The table lists 16 crystals of two elements with their density and density of states near the Fermi level. We calculated these values with r2SCAN+SOC, using the unnamed code. The calculations do not produce the mean atomic mass. We obtain it from the formula of each crystal.

| crystal | density (g/cm³) | mean atomic mass (u) | DOS within 0.2 eV of the Fermi level (states/eV per atom) |
|---|---|---|---|
| IrRu (P-3m1) | 17.53 | 147 | 0.949 |
| VW3 (Fm-3m) | 16.43 | 151 | 0.383 |
| PtBi (NiAs type) | 14.59 | 202 | 0.477 |
| Hf2Mo (I4/mmm) | 12.68 | 151 | 1.294 |
| PtAs (NiAs type) | 12.62 | 135 | 0.513 |
| PtSb (NiAs type) | 12.61 | 158 | 0.449 |
| PdRu (P-3m1) | 12.12 | 104 | 1.271 |
| RuMo (P-3m1) | 11.13 | 99 | 0.992 |
| Nb2Mo (I4/mmm) | 9.11 | 94 | 0.879 |
| PdTe (NiAs type) | 8.93 | 117 | 0.492 |
| Nb8Sn (I4/mmm) | 8.61 | 96 | 1.088 |
| V2Mo (I4/mmm) | 7.85 | 66 | 1.174 |
| CoTe2 (CdI2 type) | 7.48 | 105 | 0.479 |
| NiTe2 (CdI2 type) | 7.41 | 105 | 0.532 |
| AsTe2 (CdI2 type) | 6.50 | 110 | 0.623 |
| Ti2Mo (I4/mmm) | 6.45 | 64 | 1.535 |

IrRu has the highest density in the table, at 17.53 g/cm³. Ti2Mo has the lowest, at 6.45 g/cm³. A higher mean atomic mass usually goes with a higher density in this set. The trend does not hold for AsTe2 and Nb2Mo. AsTe2 has a mean atomic mass of 110 u, which is higher than the 94 u of Nb2Mo. Its density of 6.50 g/cm³ is still lower than the 9.11 g/cm³ of Nb2Mo. AsTe2 is less dense than Nb2Mo despite its heavier atoms. The reason is the volume per atom, which is 28.11 Å³ for AsTe2 and 17.12 Å³ for Nb2Mo. Since density is the mean atomic mass divided by this volume, the extra room outweighs the extra mass. The comparison of PtSb with IrRu gives another counterexample. For PtSb, the mean atomic mass is 158 u, and for IrRu, it is 147 u. Despite the higher mean atomic mass, PtSb has a density of 12.61 g/cm³, which is lower than the 17.53 g/cm³ of IrRu. Although its atoms are heavier, PtSb is less dense than IrRu. Its atoms take up more room, at 20.85 Å³ against 13.89 Å³ per atom. Density equals mean atomic mass over volume per atom. The larger volume of PtSb fully accounts for its lower density. The mean atomic mass barely separates PdRu (104 u) from NiTe2 (105 u). The density does, with 12.12 g/cm³ against 7.41 g/cm³.